For 16 crystals of space group Im-3m, I ran PBEsol calculations in VASP 6.6.1 and collected the lattice parameter a, linear thermal expansion coefficient at 300 K and shear modulus in the table below. Unlike the other columns, the mean atomic mass comes from the formula, not from the calculations.

| crystal | a (Å) | mean atomic mass (u) | linear thermal expansion at 300 K (×10⁻⁶/K) | shear modulus (GPa) |
|---|---|---|---|---|
| RuOs3Si4 | 5.86 | 98.0 | 7.2 | 136 |
| Nb7Au | 6.51 | 105.9 | 7.5 | 73 |
| Ru3OsSi4 | 5.84 | 75.7 | 7.6 | 124 |
| Al4NiOs3 | 5.94 | 92.2 | 7.7 | 105 |
| Al4Ru3Os | 5.96 | 75.2 | 7.8 | 118 |
| Al3Ru4Si | 5.91 | 64.2 | 8.0 | 124 |
| Al4Rh3Ir | 5.95 | 76.1 | 8.3 | 104 |
| ZnAl3Rh4 | 5.94 | 69.7 | 8.7 | 113 |
| Al4NiRh3 | 5.91 | 59.4 | 9.6 | 49 |
| Sc4CuRu3 | 6.35 | 68.3 | 9.8 | 59 |
| Zn3AlRh4 | 5.95 | 79.3 | 9.9 | 95 |
| Y4CdHg3 | 7.34 | 133.7 | 13.4 | 27 |
| Al4NiPt3 | 6.04 | 94.0 | 15.0 | 44 |
| Li3ScPd4 | 6.08 | 61.4 | 16.3 | 42 |
| Mg3CdAg4 | 6.58 | 77.1 | 20.6 | 29 |
| Mg4TlAg3 | 6.71 | 78.2 | 24.1 | 22 |

Of all entries, Mg4TlAg3 has the largest linear thermal expansion coefficient at 300 K (24.1 ×10⁻⁶/K), while the linear thermal expansion coefficient at 300 K of RuOs3Si4 is smallest (7.2 ×10⁻⁶/K). There is a tendency for the linear thermal expansion coefficient at 300 K to be smaller where the shear modulus is higher. Compare Al3Ru4Si with Nb7Au: at 124 GPa against 73 GPa, the shear modulus of Al3Ru4Si is higher, while its linear thermal expansion coefficient at 300 K of 8.0 ×10⁻⁶/K is larger than the 7.5 ×10⁻⁶/K of Nb7Au. For the 4 crystals that contain osmium, the mean linear thermal expansion coefficient at 300 K comes to 7.6 ×10⁻⁶/K, compared with 12.6 ×10⁻⁶/K for all other entries.